Table of volume per atom, bulk modulus and Young's modulus for crystals of space group P2/m that contain oxygen

This update covers 10 crystals of space group P2/m that contain oxygen, with the volume per atom, bulk modulus and Young's modulus of each calculated with PBEsol in the unnamed plane-wave code.

| crystal | volume per atom (Å³) | bulk modulus (GPa) | Young's modulus (GPa) |
|---|---|---|---|
| Si3GeO8 | 8.23 | 275.65 | 455 |
| HfW2MoO8 | 11.42 | 256.43 | 286 |
| Si2GeSnO8 | 9.26 | 251.20 | 365 |
| ZrHfW2O8 | 11.90 | 232.17 | 195 |
| SiGeSn2O8 | 10.35 | 224.71 | 295 |
| ZrHf3O8 | 12.54 | 218.75 | 262 |
| LiAl10CuO16 | 9.07 | 209.32 | 277 |
| GeSn3O8 | 11.47 | 199.86 | 246 |
| AlGaCu2O4 | 10.41 | 174.63 | 190 |
| TaSbO5 | 13.65 | 148.73 | 179 |

As a rough rule here, the larger the volume per atom, the lower the Young's modulus. The trend does not hold for ZrHf3O8 compared with AlGaCu2O4. With 12.54 Å³ against 10.41 Å³, ZrHf3O8 has the larger volume per atom, but its Young's modulus of 262 GPa is higher than that of AlGaCu2O4, which is 190 GPa.

Calculations of this kind don't show whether all of these crystals can be made, and some of them exist only on paper.